Computed surface energy, band gap and maximum atomic spin moment of films that contain antimony

For 7 films that contain antimony, the surface energy, band gap and maximum atomic spin moment given below were calculated with PBEsol using VASP 6.6.1.

| crystal | crystal structure | film | surface energy (J/m²) | band gap (eV) | max. spin moment of an atom (μB) |
|---|---|---|---|---|---|
| NaFe2Sb2(100) | I4/mmm | 6.9 Å | 1.0 | 0.000 | 2.480 |
| MnPtSb(110) | half-Heusler | 6.5 Å | 1.2 | 0.000 | 3.905 |
| InCo2Sb(100) | P2_1 | 4.9 Å | 0.9 | 0.000 | 1.250 |
| CrSb2(101) | I4/mcm | 10.6 Å | 0.8 | 0.000 | 2.730 |
| TiFeSb(110) | half-Heusler | 4.2 Å | 1.6 | 0.000 | 0.854 |
| VGaSb(0001) | P3_112 | 4.6 Å | 0.9 | 0.000 | 0.000 |
| Cr3NiSb4(10-10) | P-3m1 | 6.8 Å | 1.1 | 0.000 | 3.130 |

Of all entries, TiFeSb(110) has the highest surface energy (1.6 J/m²) and CrSb2(101) has the lowest (0.8 J/m²). No clear link between maximum atomic spin moment and surface energy can be seen in these values.